The table lists formation energy, lattice parameter a and density for 9 crystals of the CsCl type, calculated with OFR2 in VASP 6.6.1. The formula alone fixes the mean atomic mass, so no calculation enters that column.

```
crystal,formation energy (eV/atom),mean atomic mass (u),a (Å),density (g/cm³)
MnFe,0.085,55,2.7824,8.5
VCu,0.283,57,2.9230,7.6
FeCo,-0.104,57,2.8059,8.6
VRu,-0.242,76,2.9775,9.6
CuPd,-0.106,85,2.9649,10.8
CuAg,0.128,86,3.0423,10.1
VPt,-0.271,123,3.0945,13.8
CuAu,-0.038,130,3.0548,15.2
AuSn,0.033,158,3.4902,12.3
```

- Of all entries, MnFe shows the smallest lattice parameter a, 2.7824 Å, and AuSn the largest lattice parameter a, 3.4902 Å.
- A larger lattice parameter a mostly goes with a higher mean atomic mass.
- Exceptions exist, among them VRu and CuPd. The lattice parameter a of VRu is larger (2.9775 Å versus 2.9649 Å), while its mean atomic mass is lower (76 u versus 85 u).
- The crystals CuAg and CuAu have nearly the same lattice parameter a, 3.0423 Å and 3.0548 Å, but clearly different mean atomic masses, 86 u and 130 u.